Effective electron mass and band gap for a set of crystals that contain silicon

The effective electron mass and band gap of 10 crystals that contain silicon were computed with Quantum ESPRESSO, using RPBE, and are shown in the following table. All structures come from a preceding relaxation carried out with PBEsol. The mean atomic mass is given by the formula of each crystal and was not computed.

| crystal | mean atomic mass (u) | electron mass (mₑ) | band gap (eV) |
|---|---|---|---|
| SiGeSn2O8 (I-4) | 39 | 0.22 | 1.8 |
| Mg4SiSnO8 (F-43m) | 27 | 0.35 | 3.4 |
| HfSiGeSnO8 (I-4) | 44 | 0.38 | 2.9 |
| Si2PbN4 (P2_1/m) | 46 | 0.42 | 1.0 |
| Si2SnO6 (C2) | 30 | 0.61 | 3.6 |
| Si3SnC4 (Pmm2) | 31 | 0.30 | 1.0 |
| Hf2SiGeO8 (I-4) | 49 | 1.24 | 4.8 |
| Si3Ge3N8 (R3) | 30 | 0.36 | 3.2 |
| Si3PbC4 (Pmm2) | 42 | 0.31 | 0.9 |
| Si2GeO6 (C2) | 25 | 0.55 | 5.0 |

The effective electron mass ranges from 0.22 mₑ for SiGeSn2O8 to 1.24 mₑ for Hf2SiGeO8. On the whole, a larger effective electron mass goes together with a larger band gap in this table. One exception is Si2PbN4. Its effective electron mass is larger than that of Mg4SiSnO8 (0.42 mₑ against 0.35 mₑ), and still its band gap, at 1.0 eV, is smaller than that of Mg4SiSnO8, at 3.4 eV.